Table of density and volume per atom for crystals of space group P6/mmm

Values of density and volume per atom are given for 10 crystals of space group P6/mmm. All were calculated with r2SCAN+SOC in the unnamed code.

| crystal | density (g/cm³) | volume per atom (Å³) |
|---|---|---|
| ThIr5 | 18.7 | 17.6 |
| YIr5 | 16.9 | 17.2 |
| Ta4Al3 | 11.5 | 16.5 |
| ThRu3B2 | 11.4 | 13.5 |
| In2Ni3Au | 10.1 | 16.6 |
| MoB2 | 7.5 | 8.7 |
| ZrC2 | 6.5 | 9.8 |
| ZrB2 | 6.1 | 10.3 |
| CaCd2 | 5.7 | 25.8 |
| BaSi2 | 4.3 | 25.0 |

No clear relation between density and volume per atom is seen in this table. The density of a crystal is its mean atomic mass divided by its volume per atom. In units of u and Å³, a factor of 1.6605 yields g/cm³. Of all entries, ThIr5 has the highest density, 18.7 g/cm³, and BaSi2 the lowest density, 4.3 g/cm³.